Calculated degree of spin polarisation near the Fermi level and density of states near the Fermi level for crystals of space group P2/m

For 13 crystals of space group P2/m, the degree of spin polarisation near the Fermi level and density of states near the Fermi level were computed at the r2SCAN level in VASP and are listed here. The crystal structures had been relaxed with PBE before these calculations.

| crystal | degree of spin polarisation (%) | DOS within 0.2 eV of the Fermi level (states/eV per atom) |
|---|---|---|
| MnFe2Ni3 | 51.41 | 0.639 |
| Mn5Pd3Pt2 | 2.12 | 0.239 |
| MnFe2Pd3 | 51.19 | 0.532 |
| Co5Ru | 40.79 | 0.729 |
| Fe2CoPd | 64.65 | 0.778 |
| Fe2Co2NiPd3 | 60.57 | 0.656 |
| AlCo | 6.41 | 0.344 |
| NaCrWS4 | 63.11 | 0.246 |
| Ni4HCl | 84.09 | 0.825 |
| MnFeCo2 | 40.07 | 0.475 |
| HfCr2AlN4 | 49.91 | 0.178 |
| Ni5Pt | 71.89 | 1.161 |
| MnFe2Pt3 | 40.29 | 0.527 |

The density of states near the Fermi level was highest for Ni5Pt (1.161 states/eV per atom) and lowest for HfCr2AlN4 (0.178 states/eV per atom). Crystals with a higher density of states near the Fermi level mostly had a higher degree of spin polarisation near the Fermi level as well, though not in every case. Comparing Co5Ru with NaCrWS4 gave an exception. Co5Ru had a higher density of states near the Fermi level, 0.729 states/eV per atom against 0.246 states/eV per atom, and still a degree of spin polarisation near the Fermi level that was lower, 40.79 % against 63.11 %. The density of states near the Fermi level fell steadily along MnFe2Ni3 0.639 states/eV per atom, MnFe2Pd3 0.532 states/eV per atom, MnFe2Pt3 0.527 states/eV per atom, a series in which one element was replaced by the next one down its group. The mean density of states near the Fermi level was 0.820 states/eV per atom among the 4 crystals that contain nickel and 0.450 states/eV per atom among the rest.

The calculations did not establish that every crystal here can be made. Several are so far only on paper.